Crystals of two elements, calculated longitudinal speed of sound and entropy at 298 K

VASP 6.6.1 calculations with PBEsol give the longitudinal speed of sound and entropy at 298 K listed here for 17 crystals of two elements.

```
crystal     structure  longitudinal speed of sound (km/s)  entropy at 298 K (J/(K·mol of atoms))
BN           wurtzite                              16.090                                   3.38
VC          rock salt                              10.340                                  14.60
RuP4           P2_1/c                               7.921                                  18.58
CaF2             Pnma                               5.904                                  24.13
Ni2Si          I4/mmm                               6.137                                  24.78
Li3Sb           Fm-3m                               4.538                                  26.94
Ga2Ru            Fddd                               5.718                                  30.33
NiRu             R-3m                               6.569                                  30.72
YGe              Cmcm                               5.219                                  34.83
MgPt          WC type                               4.080                                  35.17
ZrOs2        P6_3/mmc                               5.144                                  37.72
YPt3       Cu3Au type                               4.330                                  38.96
InNi        CsCl type                               4.538                                  39.62
BaPd5          P6/mmm                               4.357                                  41.24
Ca2Pb    antifluorite                               3.598                                  42.07
YPb3       Cu3Au type                               2.634                                  54.89
Au2Bi     cubic Laves                               3.178                                  55.63
```

The longitudinal speed of sound and the entropy at 298 K tend to move in opposite directions: a higher longitudinal speed of sound mostly comes with a lower entropy at 298 K. Compare InNi and MgPt: the longitudinal speed of sound is higher for InNi (4.538 km/s, against 4.080 km/s), but the entropy at 298 K is higher (39.62 J/(K·mol of atoms), against 35.17 J/(K·mol of atoms)).

YGe and Li3Sb likewise go against the tendency. The longitudinal speed of sound of YGe is higher (5.219 km/s against 4.538 km/s), and still its entropy at 298 K is higher (34.83 J/(K·mol of atoms) against 26.94 J/(K·mol of atoms)). The 3 crystals that contain yttrium have a mean entropy at 298 K of 42.89 J/(K·mol of atoms), the others one of 30.35 J/(K·mol of atoms). The highest entropy at 298 K belongs to Au2Bi (55.63 J/(K·mol of atoms)), the lowest to BN (3.38 J/(K·mol of atoms)).